### Values of Young's modulus, bulk modulus, band gap and effective electron mass for crystals that contain cadmium

Each row of the table is one of 9 crystals that contain cadmium. The columns hold Young's modulus, bulk modulus, band gap and effective electron mass, and these were computed in the unnamed plane-wave code with rVV10.

| crystal | Young's modulus (GPa) | bulk modulus (GPa) | band gap (eV) | electron mass (mₑ) |
|---|---|---|---|---|
| La2MnCdO6 (R-3) | 98 | 136.89 | 1.89 | 1.6 |
| ZnCdC2N4 (R-3m) | 60 | 99.61 | 2.08 | 0.7 |
| ZnCdC2N4 (P-3m1) | 62 | 99.57 | 2.07 | 0.7 |
| CdPbPF (P4/nmm) | 39 | 55.73 | 0.64 | 0.3 |
| CdAsSe3 (R-3) | 37 | 30.77 | 0.48 | 0.1 |
| Cd2AsPSe6 (R3) | 38 | 30.39 | 0.75 | 0.1 |
| CdGe2Cl6 (P-3m1) | 27 | 23.23 | 2.47 | 0.5 |
| CdGe2Br6 (P-3m1) | 25 | 21.61 | 2.06 | 0.3 |
| CdI2 (P4_2/nmc) | 16 | 16.63 | 1.69 | 0.2 |

The bulk modulus and the Young's modulus tend to move together. A crystal with a higher bulk modulus usually has a higher Young's modulus as well. ZnCdC2N4 (R-3m) and ZnCdC2N4 (P-3m1) go against this tendency. ZnCdC2N4 (R-3m) has the higher bulk modulus of the two (99.61 GPa and 99.57 GPa), but its Young's modulus of 60 GPa is lower than that of ZnCdC2N4 (P-3m1), which is 62 GPa. For the Young's modulus, the two ends of the range are La2MnCdO6 and CdI2. La2MnCdO6 sits at the top with 98 GPa, and CdI2 sits at the bottom with 16 GPa.